The table below collects the ionisation energy, minimum direct gap and mean nearest-neighbour distance for 10 films with (0001) faces. Every value comes from a PBEsol calculation carried out in VASP 6.6.1.

<table>
<tr><th>crystal</th><th>crystal structure</th><th>film</th><th>ionisation energy (eV)</th><th>minimum direct gap (eV)</th><th>mean nearest-neighbour distance (Å)</th></tr>
<tr><td>Se2C5O8(0001)</td><td>–</td><td>8 Å, Se at the surface</td><td>5.0</td><td>1.81</td><td>1.4300</td></tr>
<tr><td>Te(0001)</td><td>P3_121</td><td>5.9 Å</td><td>5.4</td><td>0.96</td><td>3.0313</td></tr>
<tr><td>Al2O3(0001)</td><td>R-3c</td><td>6.5 Å</td><td>7.0</td><td>5.11</td><td>1.7827</td></tr>
<tr><td>CaMg2Sb2(0001)</td><td>–</td><td>8 Å, Mg at the surface</td><td>4.0</td><td>1.63</td><td>2.8560</td></tr>
<tr><td>LaCl3(0001)</td><td>P6_3/m</td><td>6.5 Å</td><td>6.8</td><td>3.78</td><td>2.7715</td></tr>
<tr><td>ScIn3O6(0001)</td><td>–</td><td>10 Å, Sc at the surface</td><td>6.8</td><td>2.02</td><td>2.0791</td></tr>
<tr><td>Y2O3(0001)</td><td>P-3m1</td><td>11.6 Å</td><td>6.4</td><td>4.27</td><td>2.2606</td></tr>
<tr><td>Al3GaO6(0001)</td><td>–</td><td>9 Å, Ga at the surface</td><td>6.4</td><td>3.94</td><td>1.8201</td></tr>
<tr><td>SiO2(0001)</td><td>P3_221</td><td>10.9 Å</td><td>8.4</td><td>3.78</td><td>1.5990</td></tr>
<tr><td>YbMg2Sb2(0001)</td><td>P-3m1</td><td>7.4 Å</td><td>4.0</td><td>1.58</td><td>2.8445</td></tr>
</table>

As a rule, though not without exceptions, the crystals whose minimum direct gap is larger are also those whose ionisation energy is higher. An example that runs the other way is Y2O3(0001), whose minimum direct gap of 4.27 eV is larger than the 3.78 eV of SiO2(0001), while its ionisation energy, 6.4 eV, is lower than the 8.4 eV found for SiO2(0001).